For 11 crystals that contain hafnium we have calculated the band gaps with PBEsol, using Quantum ESPRESSO 7.5, and the results are collected in the following table. All crystal structures had first been relaxed with PBE, and the calculations were then carried out on those structures. The mean atomic mass listed in the table follows from the formula of each crystal and does not depend on the calculations.

<table>
<tr><th>crystal</th><th>band gap (eV)</th><th>mean atomic mass (u)</th></tr>
<tr><td>HfWO5 (Pm)</td><td>0.686</td><td>63.2</td></tr>
<tr><td>HfSiO4 (F-43m)</td><td>4.852</td><td>45.1</td></tr>
<tr><td>Hf3Ge3N8 (Pm)</td><td>1.184</td><td>61.8</td></tr>
<tr><td>ZrHfO4 (P-4m2)</td><td>4.222</td><td>55.6</td></tr>
<tr><td>Sr2HfTiO6 (Amm2)</td><td>2.749</td><td>49.8</td></tr>
<tr><td>ZrHf2NbN4 (Pmm2)</td><td>0.000</td><td>74.6</td></tr>
<tr><td>ZrHfO4 (Cmmm)</td><td>3.538</td><td>55.6</td></tr>
<tr><td>ZrHf3O8 (Immm)</td><td>3.692</td><td>62.9</td></tr>
<tr><td>Zr2Hf3N5 (C2/m)</td><td>0.000</td><td>78.8</td></tr>
<tr><td>MgHf2O5 (Cmcm)</td><td>4.773</td><td>57.7</td></tr>
<tr><td>ZrHf3CN3 (R3m)</td><td>0.000</td><td>85.1</td></tr>
</table>

Averaging over the 7 crystals that contain oxygen, we obtain a band gap of 3.502 eV, whereas the rest of the table gives 0.296 eV. The table suggests that the mean atomic mass generally runs against the band gap: crystals whose band gap is larger mostly have a mean atomic mass that is lower. The tendency does not hold for MgHf2O5 and Sr2HfTiO6. With a larger band gap (4.773 eV against 2.749 eV), MgHf2O5 still has a higher mean atomic mass (57.7 u against 49.8 u).